## Crystals of space group Cmc2_1, band gaps

For 6 crystals of space group Cmc2_1 I ran r2SCAN0 calculations in VASP 6.6.1 to get the band gaps. The values are in the table. I used structures relaxed beforehand with PBE. The mean atomic mass is not a result of the calculations. It follows from the formula.

| crystal | mean atomic mass (u) | band gap (eV) |
|---|---|---|
| In3BN4 | 51 | 2.033 |
| Cs2TeSe2 | 110 | 2.370 |
| Sc3BN4 | 25 | 2.841 |
| Na2NiO2 | 27 | 4.773 |
| La2Ti2O7 | 44 | 5.591 |
| Al3BN4 | 18 | 6.109 |

I see a tendency for the mean atomic mass to be lower where the band gap is larger. La2Ti2O7 and Sc3BN4 do not fit the trend: band gap 5.591 eV against 2.841 eV, yet mean atomic mass 44 u against 25 u, so the mean atomic mass of La2Ti2O7 is higher.